Calculated values of elastic constant C33, elastic constant C13, elastic constant C44 and estimated Vickers hardness are given below for 12 crystals that contain indium. All calculations used r2SCAN and were run in the unnamed code. The calculations do not indicate which of these crystals can be made. Some have so far been described only on paper.

\begin{tabular}{lrrrrr}
\hline
crystal & structure & C33 (GPa) & C13 (GPa) & C44 (GPa) & estimated Vickers hardness (GPa) \\
\hline
AlIn3Sb3As & R3m & 95.2 & 26 & 22.7 & 3.9 \\
InSb & wurtzite & 86.6 & 20 & 17.1 & 3.2 \\
GaIn5P6 & P31m & 144.5 & 36 & 30.5 & 5.5 \\
Ga2InAs3 & P6\_3mc & 148.0 & 30 & 31.3 & 5.8 \\
GaIn3N4 & P3m1 & 274.0 & 95 & 54.2 & 9.5 \\
Al2GaInSb4 & P-4m2 & 79.6 & 38 & 37.7 & 4.5 \\
GaInSbP & R3m & 122.6 & 29 & 29.1 & 5.2 \\
AlIn3P3N & P3m1 & 165.2 & 48 & 31.9 & 5.7 \\
AlGaInN3 & P6\_3mc & 363.7 & 98 & 73.0 & 13.5 \\
InN & wurtzite & 228.0 & 91 & 50.4 & 8.5 \\
GaIn2SbAs2 & P3m1 & 109.8 & 29 & 26.3 & 4.4 \\
AlGaInSb3 & P6\_3mc & 110.1 & 23 & 21.8 & 4.2 \\
\hline
\end{tabular}

On the whole, crystals with a higher estimated Vickers hardness also have a higher elastic constant C13. Ga2InAs3 and Al2GaInSb4 are an exception: the estimated Vickers hardness of Ga2InAs3 is higher (5.8 GPa against 4.5 GPa), but its elastic constant C13 of 30 GPa is lower than that of Al2GaInSb4 (38 GPa). AlGaInN3 shows the highest estimated Vickers hardness in the table, at 13.5 GPa, whilst InSb shows the lowest, at 3.2 GPa. For the 4 entries that contain nitrogen, the mean estimated Vickers hardness is 9.3 GPa. The remaining entries have a mean of 4.6 GPa.